The table lists formation energies for 12 crystals of space group Amm2, calculated with r2SCAN in GPAW. The calculations do not produce the mean atomic mass. The formula determines it.

\begin{tabular}{lrr}
\hline
crystal & mean atomic mass (u) & formation energy (eV/atom) \\
\hline
TaNbV4N6 & 46.8 & -1.2171 \\
CsLuTi2O6 & 50.0 & -3.0867 \\
Ti3Ta2VN6 & 53.4 & -1.5074 \\
KScHf2O6 & 53.7 & -3.3510 \\
TaNbVCN2 & 60.8 & -0.9195 \\
ZrW3Si8 & 72.3 & -0.0576 \\
Al2In4B2Sb3As5 & 79.7 & -0.1103 \\
SiGe6Pb & 83.9 & 0.1279 \\
TaWMoP3 & 92.3 & -0.7136 \\
TiTaNbRu3 & 104.2 & -0.4780 \\
In2Cu3Bi & 104.9 & 0.1631 \\
TaNb4W2Mo3 & 120.8 & -0.0646 \\
\hline
\end{tabular}

Of all entries, In2Cu3Bi has the highest formation energy, 0.1631 eV/atom, and KScHf2O6 the lowest, −3.3510 eV/atom. Crystals with a higher formation energy tend to have a higher mean atomic mass as well. Compare TaNbV4N6 with KScHf2O6: the formation energy of TaNbV4N6 is higher at −1.2171 eV/atom (against −3.3510 eV/atom), but its mean atomic mass of 46.8 u is lower than the 53.7 u of KScHf2O6. A further exception involves ZrW3Si8 and TaWMoP3. Of the two, ZrW3Si8 has the higher formation energy (−0.0576 eV/atom versus −0.7136 eV/atom) and yet the lower mean atomic mass (72.3 u versus 92.3 u).